**Maximum gap near the Fermi level and defect formation energy of point defects in crystals that contain aluminium**

Below are maximum gap near the Fermi level and defect formation energy for 7 point defects in crystals that contain aluminium. These are calculated values, obtained with PBEsol in GPAW 26.7.0.

```json
[
  {"crystal": "AlCuO2", "crystal structure": "P6_3/mmc", "defect": "O vacancy, cell of 31 atoms", "max. gap near the Fermi level (eV)": 1.8, "defect formation energy (eV)": 5.7},
  {"crystal": "Al3InP4", "crystal structure": "P-43m", "defect": "P interstitial, cell of 33 atoms", "max. gap near the Fermi level (eV)": 1.0, "defect formation energy (eV)": 3.2},
  {"crystal": "Al2In2AsP3", "crystal structure": "Pm", "defect": "P-on-As antisite, cell of 32 atoms", "max. gap near the Fermi level (eV)": 1.0, "defect formation energy (eV)": -0.3},
  {"crystal": "AlInP2", "crystal structure": "R3m", "defect": "P-on-In antisite, cell of 28 atoms", "max. gap near the Fermi level (eV)": 0.8, "defect formation energy (eV)": 1.7},
  {"crystal": "AlIn4AsP4", "crystal structure": "R3m", "defect": "Al-on-In antisite (site 3 of 4), cell of 30 atoms", "max. gap near the Fermi level (eV)": 0.6, "defect formation energy (eV)": -0.6},
  {"crystal": "Al4AsP3", "crystal structure": "R3m", "defect": "As interstitial, cell of 49 atoms", "max. gap near the Fermi level (eV)": 0.2, "defect formation energy (eV)": 3.3},
  {"crystal": "AlGa2Sb2As", "crystal structure": "Imm2", "defect": "Ga vacancy (next to 2 As and 2 Sb), cell of 29 atoms", "max. gap near the Fermi level (eV)": 0.2, "defect formation energy (eV)": 2.4}
]
```

The O vacancy in AlCuO2 has the highest defect formation energy in the table, at 5.7 eV. The Al-on-In antisite in AlIn4AsP4 has the lowest, at -0.6 eV. For these crystals, the maximum gap near the Fermi level and the defect formation energy appear unrelated. Mean defect formation energy: 1.0 eV for the 4 crystals that contain indium, 3.8 eV for the rest.